For this screening we calculated the mean nearest-neighbour distance and work function of 9 films that contain scandium using LDA as implemented in GPAW 26.7.0, and the results are collected in the table.

```
crystal          crystal structure                     film  mean nearest-neighbour distance (Å)  work function (eV)
ScCoTeSe(11-20)               P3m1                    3.7 Å                                2.415                4.69
ScZr2C3(001)                I4/mmm                   13.8 Å                                2.268                4.65
Y3Sc2N5(001)                     –  12 Å, Sc at the surface                                2.224                4.55
ScSb(110)                rock salt                   10.2 Å                                2.827                4.47
ScCoSi(010)                   Pnma                    7.9 Å                                2.348                4.38
ScRuGe(10-10)                P-62m                   11.9 Å                                2.540                4.16
SrScSi2(100)                     –   9 Å, Sc at the surface                                2.696                4.10
LiSc(0001)                       –  10 Å, Sc at the surface                                3.053                3.86
YSc(001)                         –  10 Å, Sc at the surface                                3.217                3.00
```

The largest work function belongs to ScCoTeSe(11-20) and the smallest work function to YSc(001), with 4.69 eV and 3.00 eV respectively. The mean nearest-neighbour distance and the work function pull in opposite directions. A larger mean nearest-neighbour distance usually means a smaller work function. Not every crystal fits, though. ScCoTeSe(11-20) has a mean nearest-neighbour distance of 2.415 Å against 2.224 Å for Y3Sc2N5(001), but its work function, at 4.69 eV, is larger than the 4.55 eV of Y3Sc2N5(001). ScSb(110) and ScRuGe(10-10) break the pattern as well: ScSb(110) has the larger mean nearest-neighbour distance (2.827 Å against 2.540 Å), yet its work function is larger than that of ScRuGe(10-10) (4.47 eV against 4.16 eV).